## Values of volume per atom, shear modulus, elastic constant C12 and longitudinal speed of sound for crystals of three elements

For 7 crystals of three elements, the table gives the volume per atom, shear modulus, elastic constant C12 and longitudinal speed of sound as calculated with PET-OMat-S in UPET 0.3.1.

| crystal | structure | volume per atom (Å³) | shear modulus (GPa) | C12 (GPa) | longitudinal speed of sound (km/s) |
|---|---|---|---|---|---|
| Hg2TeS | R-3m | 25.36 | 13.4 | 41.70 | 2.752 |
| Hg4TeSe3 | P-43m | 32.32 | 15.0 | 34.56 | 2.833 |
| ThGa2Ru2 | I4/mmm | 18.59 | 29.0 | 138.07 | 4.142 |
| Ga4SbN3 | P6_3mc | 15.56 | 24.8 | 87.71 | 4.626 |
| ScInNi2 | Heusler | 15.41 | 47.9 | 103.84 | 4.984 |
| SrCuO2 | P4/mmm | 13.56 | 64.2 | 118.94 | 5.898 |
| MoSiN2 | P3m1 | 10.56 | 123.3 | 223.69 | 8.200 |

A higher longitudinal speed of sound mostly goes with a smaller volume per atom. The tendency does not hold for Hg4TeSe3 and Hg2TeS: the longitudinal speed of sound of Hg4TeSe3 is higher (2.833 km/s against 2.752 km/s), but its volume per atom, 32.32 Å³, is larger than that of Hg2TeS, 25.36 Å³. In the table, the largest volume per atom belongs to Hg4TeSe3 (32.32 Å³) and the smallest volume per atom to MoSiN2 (10.56 Å³).